**Table of defect formation energy and maximum shift of a host atom for point defects in crystals that contain phosphorus**

The following table holds calculated defect formation energy and maximum shift of a host atom for 13 point defects in crystals that contain phosphorus. The calculations used PET-MAD-S 1.6 and were run in UPET.

```
crystal,crystal structure,defect,defect formation energy (eV),max. shift of a host atom (Å)
AlAuPt10P2,Pmmm,"Au-on-Pt antisite (11-fold site), cell of 28 atoms",0.8,0.095
Cd2AsP3,C2,"P interstitial, cell of 25 atoms",1.3,1.804
GaB5PN5,P3m1,"P vacancy, cell of 47 atoms",1.4,0.340
ZrTiPTe2,–,"Te-on-P antisite (next to 4 Ti and 2 Zr), sheet, cell of 20 atoms",1.5,0.245
SrZn2P2,P-3m1,"Zn interstitial, cell of 31 atoms",2.2,0.121
SnP3,R-3m,"P interstitial, cell of 33 atoms",2.3,0.646
In2AsP,Cm,"In-on-As antisite (site 3 of 3), cell of 24 atoms",2.4,0.194
InP,rock salt,"In vacancy, cell of 31 atoms",2.7,0.143
TaNbP2,Pc,"P interstitial, cell of 33 atoms",3.6,0.336
Ta2As3P,Cm,"Ta vacancy (next to 5 As, 3 P and 1 Ta), cell of 35 atoms",3.9,0.250
CaCuP,P6_3/mmc,"P vacancy, cell of 23 atoms",4.1,0.026
Ga5PN4,R3m,"Ga interstitial, cell of 31 atoms",4.5,1.490
MoP,WC type,"Mo interstitial, cell of 37 atoms",8.9,2.010
```

No crystal here exceeds the Mo interstitial in MoP in maximum shift of a host atom, and none falls below the P vacancy in CaCuP. No tendency connects the maximum shift of a host atom with the defect formation energy among these crystals. The defects are neutral, and their energies refer to atoms exchanged with the pure elements.